**Minimum direct gap, density and volume per atom of crystals that contain molybdenum**

Minimum direct gap, density and volume per atom of 17 crystals that contain molybdenum, from rVV10 calculations in the unnamed plane-wave code. Mean atomic mass: from the formula, not from the calculations.

| crystal | mean atomic mass (u) | minimum direct gap (eV) | density (g/cm³) | volume per atom (Å³) |
|---|---|---|---|---|
| MoTe2 (P-6m2) | 117.05 | 0.95 | 7.11 | 27.35 |
| WMoTe4 (Cmm2) | 131.70 | 0.98 | 8.07 | 27.11 |
| WMoTe4 (Pmma) | 131.70 | 0.84 | 8.22 | 26.62 |
| WMo3Te4Se4 (Imm2) | 108.16 | 0.93 | 7.47 | 24.03 |
| WMo3Te4Se4 (P3m1) | 108.16 | 0.90 | 7.53 | 23.85 |
| Mo4Te3Se4S (Pm) | 92.88 | 0.79 | 6.71 | 22.98 |
| MoSe2 (R3m) | 84.63 | 1.38 | 6.60 | 21.30 |
| Mo2TeS3 (P3m1) | 69.28 | 0.75 | 5.67 | 20.29 |
| MoSeS (P-6m2) | 68.99 | 0.67 | 5.76 | 19.87 |
| Mo2SeS3 (P3m1) | 61.18 | 1.14 | 5.34 | 19.01 |
| WMoS4 (P-6m2) | 68.01 | 1.40 | 6.08 | 18.57 |
| W2MoS6 (Cm) | 72.89 | 1.49 | 6.53 | 18.54 |
| MoS2 (P6_3/mmc) | 53.36 | 1.55 | 4.78 | 18.53 |
| CrMoS4 (P-6m2) | 46.03 | 0.64 | 4.33 | 17.64 |
| CrMoO6 (P2_1/m) | 30.49 | 1.68 | 4.05 | 12.49 |
| CrMoO6 (Pm) | 30.49 | 1.52 | 4.08 | 12.41 |
| MoO2 (R3m) | 42.65 | 1.32 | 6.14 | 11.54 |

MoTe2 tops the table in volume per atom with 27.35 Å³, and MoO2 comes last with 11.54 Å³. Where mean atomic mass is higher, volume per atom is mostly larger as well. W2MoS6 and MoSeS go against this. W2MoS6 has the higher mean atomic mass (72.89 u against 68.99 u) but a smaller volume per atom (18.54 Å³ against 19.87 Å³). The 3 crystals that contain oxygen have a mean volume per atom of 12.15 Å³, the others 21.84 Å³.

These calculations do not show whether all of these crystals can be made. Some exist only on paper.